This memo reports the minimum direct gap, electronic permittivity and lattice parameter a of 6 crystals of space group P-6m2. All values were calculated with PBE+D3(BJ) using VASP.

```
crystal  minimum direct gap (eV)  electronic relative permittivity   a (Å)
WMoS4                      1.545                              12.2  3.1509
WMo3Se8                    1.363                              14.1  3.2788
GeSiC2                     1.534                               9.2  3.1611
WMoSe4                     1.330                              13.7  3.2794
Al2SeS                     2.349                               6.4  3.6362
W3MoS8                     1.495                              11.9  3.1523
```

Of the crystals in the table, WMo3Se8 has the highest electronic permittivity, at 14.1, and Al2SeS has the lowest, at 6.4. The data indicate that minimum direct gap and electronic permittivity tend to move in opposite directions. A larger minimum direct gap is mostly accompanied by a lower electronic permittivity. The tendency is not followed by WMoS4 and GeSiC2. Here WMoS4 has the larger minimum direct gap, 1.545 eV compared with 1.534 eV, while its electronic permittivity of 12.2 is higher than the value of 9.2 for GeSiC2.